I calculated the density of states near the Fermi level, formation energy and lattice parameter a of 7 crystals of space group Pmmm with PW91 in SIESTA, and the table below lists the results. Unlike the other columns, the mean atomic mass is not computed but read off the formula.

```
crystal     DOS within 0.2 eV of the Fermi level (states/eV per atom)  formation energy (eV/atom)   a (Å)  mean atomic mass (u)
FeCoNiPt                                                          0.7                      −0.155  3.6468                 92.14
Sc4AlInOs2                                                        0.3                      −0.534  3.3084                 87.76
Sc4AlInRu2                                                        0.4                      −0.600  3.2978                 65.47
Sc4AlInFe2                                                        0.4                      −0.296  3.2072                 54.16
Sc4AlInIr2                                                        0.6                      −0.760  3.2053                 88.26
Re7W                                                              0.8                       0.095  2.7827                185.91
Ni2CuIr                                                           1.5                       0.051  2.6113                 93.29
```

The density of states near the Fermi level of Ni2CuIr, 1.5 states/eV per atom, is the highest density of states near the Fermi level here, while that of Sc4AlInOs2, 0.3 states/eV per atom, is the lowest density of states near the Fermi level. Where the mean atomic mass is higher, the density of states near the Fermi level is usually higher too. The rule is not strict.

Sc4AlInOs2 and Sc4AlInFe2 do not fit the trend: mean atomic mass 87.76 u against 54.16 u, yet density of states near the Fermi level 0.3 states/eV per atom against 0.4 states/eV per atom, so the density of states near the Fermi level of Sc4AlInOs2 is lower. The mean atomic mass hardly separates FeCoNiPt from Ni2CuIr (92.14 u against 93.29 u), while the density of states near the Fermi level does: 0.7 states/eV per atom against 1.5 states/eV per atom.